Crystals that contain scandium: basal-plane phonon-limited electron mobility at 300 K, basal-plane phonon-limited hole mobility at 300 K and shear modulus

Calculations with PBEsol in Quantum ESPRESSO supplied the basal-plane phonon-limited electron mobility at 300 K, basal-plane phonon-limited hole mobility at 300 K and shear modulus shown for the 7 crystals that contain scandium in this table. For the mobility, the bands were fitted to HSE06 in VASP, and the electron–phonon couplings come from a GGA in Quantum ESPRESSO.

```
crystal    structure  basal-plane phonon-limited electron mobility at 300 K (cm²/(V s))  basal-plane phonon-limited hole mobility at 300 K (cm²/(V s))  shear modulus (GPa)
Sc2GaN3       I4/mmm                                                                342                                                          200.3               145.60
ScIn2N3        P-3m1                                                               1071                                                          149.2               110.00
Sc2AlGaN4        R3m                                                                305                                                           61.7               142.95
ScAlIn2N4        R3m                                                                337                                                           42.8               118.62
ScAl2N3        I-4m2                                                                474                                                           18.3                69.59
YScN2            R3m                                                                 23                                                           13.0                33.21
ScAl2N3         P3m1                                                                 50                                                           10.4                60.71
```

At 145.60 GPa, the shear modulus of Sc2GaN3 is the highest listed, whereas that of YScN2, at 33.21 GPa, is the lowest. As a rule, though with exceptions, a crystal whose basal-plane phonon-limited hole mobility at 300 K is higher also has a higher shear modulus. Among the crystals that break the pattern are ScIn2N3 and Sc2AlGaN4, where a higher basal-plane phonon-limited hole mobility at 300 K for ScIn2N3 (149.2 cm²/(V s) against 61.7 cm²/(V s)) goes with a lower shear modulus (110.00 GPa against 142.95 GPa).